For 10 crystals that contain vanadium, the degree of spin polarisation near the Fermi level, net spin moment per atom and density of states near the Fermi level were calculated in Quantum ESPRESSO at the LDA level and are listed in the table. The crystal structures were relaxed beforehand with PBE+D3(BJ). Only the mean atomic mass is not a calculated value. It is derived from the formula.

```
crystal          mean atomic mass (u)  degree of spin polarisation (%)  net moment per atom (μB)  DOS within 0.2 eV of the Fermi level (states/eV per atom)
VWSe3S (P3m1)                    84.0                                8                     0.088                                                       0.45
VAlAs2I2 (Cm)                    80.3                               31                     0.101                                                       0.45
VSnSe4 (P-3m1)                   80.9                               61                     0.180                                                       0.45
ZrVO4 (P-3m1)                    34.4                              100                     0.167                                                       0.46
VWSe2S2 (P-6m2)                  76.1                                1                     0.039                                                       0.51
LiVNCl (P-6m2)                   26.8                                1                     0.086                                                       0.58
V2AsPS6 (Cm)                     40.0                               89                     0.399                                                       0.58
VSbTe4 (P-6m2)                  113.9                               22                     0.120                                                       0.66
VClO (Pmmn)                      34.1                              100                     0.667                                                       0.89
V2Te3Se (P3m1)                   93.9                               12                     0.164                                                       0.91
```

At the two ends of the net spin moment per atom range are VClO, with 0.667 μB, and VWSe2S2, with 0.039 μB. Sorting by degree of spin polarisation near the Fermi level roughly sorts by net spin moment per atom too: a higher degree of spin polarisation near the Fermi level mostly goes with a larger net spin moment per atom. VAlAs2I2 and V2Te3Se break the pattern. VAlAs2I2 has the higher degree of spin polarisation near the Fermi level, 31 % to 12 %, but its net spin moment per atom is smaller, 0.101 μB to 0.164 μB.